# Calculated gap between filled and empty levels and defect formation energy of point defects in crystals that contain oxygen

Listed below are the gap between filled and empty levels and defect formation energy of 14 point defects in crystals that contain oxygen, as calculated with r2SCAN in GPAW.

```
crystal     crystal structure                                              defect  gap between filled and empty levels (eV)  defect formation energy (eV)
K2ZrO3                   Pnma                   He interstitial, cell of 25 atoms                                       4.5                         0.632
Ba3ZrTi2O9               Amm2                 Zr-on-Ti antisite, cell of 30 atoms                                       2.9                        -0.957
Cd2WMoO8                   P2           O vacancy (site 1 of 4), cell of 23 atoms                                       1.1                         4.220
Ta2O5                    C2/c           O vacancy (site 3 of 3), cell of 27 atoms                                       0.8                         2.409
YTaO4                   I-4m2  O vacancy (next to 1 Ta and 2 Y), cell of 29 atoms                                       0.0                         6.772
Zn2SnO4                spinel                        Zn vacancy, cell of 27 atoms                                       0.0                         6.310
Mg3ZnO4                  Cmmm                        Zn vacancy, cell of 31 atoms                                       0.0                         5.807
KNbO3                     R3m                    O interstitial, cell of 36 atoms                                       2.3                         1.758
Mg2ZnO3                 P-3m1                    H interstitial, cell of 25 atoms                                       0.0                         3.616
BaTiO3                     Pm                    O interstitial, cell of 31 atoms                                       2.3                         1.935
KCaCO3F                 P-6m2                        Ca vacancy, cell of 27 atoms                                       0.2                        10.994
TiCd2SnO6                  R3                    H interstitial, cell of 41 atoms                                       0.0                         1.140
ZnCdO2                   P3m1                        Cd vacancy, cell of 35 atoms                                       0.0                         5.196
ZnN2O6                   Pa-3                         O vacancy, cell of 35 atoms                                       3.3                         1.316
```

At the top end of the defect formation energy range stands the Ca vacancy in KCaCO3F with 10.994 eV. The bottom end is the Zr-on-Ti antisite in Ba3ZrTi2O9 with -0.957 eV. Across the table, a lower defect formation energy is mostly found in crystals whose gap between filled and empty levels is larger.

For the O vacancy in Cd2WMoO8 and the H interstitial in TiCd2SnO6 the tendency is reversed: gap between filled and empty levels 1.1 eV against 0.0 eV, defect formation energy 4.220 eV against 1.140 eV, so the O vacancy in Cd2WMoO8 has the larger gap between filled and empty levels but the higher defect formation energy. The Ca vacancy in KCaCO3F and the H interstitial in Mg2ZnO3 form a further exception. The gap between filled and empty levels of the Ca vacancy in KCaCO3F, 0.2 eV, is larger than the 0.0 eV of the H interstitial in Mg2ZnO3, whereas the defect formation energy of the Ca vacancy in KCaCO3F, 10.994 eV, is higher than the 3.616 eV of the H interstitial in Mg2ZnO3. A mean defect formation energy of 0.706 eV is found for the 3 crystals that contain titanium, and one of 4.457 eV for all others. Neutral defects only are considered here. Their energies count atoms as exchanged with the pure elements.